### Calculated mean nearest-neighbour distance and surface energy of films with (001) faces

The table below lists the mean nearest-neighbour distance and surface energy of 7 films with (001) faces, as calculated with SevenNet-0+D3(BJ) in SevenNet.

| crystal | crystal structure | film | mean nearest-neighbour distance (Å) | surface energy (J/m²) |
|---|---|---|---|---|
| MgSiO3(001) | Pnma | 9.5 Å | 1.8153 | 1.8 |
| AgReO4(001) | I4_1/a | 8.7 Å | 1.8901 | 0.4 |
| TaNO(001) | P2_1/c | 10.3 Å | 1.9633 | 2.0 |
| SnO2(001) | rutile | 6.4 Å | 2.0025 | 1.9 |
| ZrSO(001) | P2_13 | 11.4 Å | 2.2074 | 1.7 |
| CoSi(001) | P2_13 | 8.8 Å | 2.2883 | 2.1 |
| RbF(001) | rock salt | 5.7 Å | 2.7956 | 0.3 |

The surface energy and the mean nearest-neighbour distance show no discernible correlation here. Of the crystals listed, RbF(001) has the largest mean nearest-neighbour distance, at 2.7956 Å, and MgSiO3(001) the smallest mean nearest-neighbour distance, at 1.8153 Å.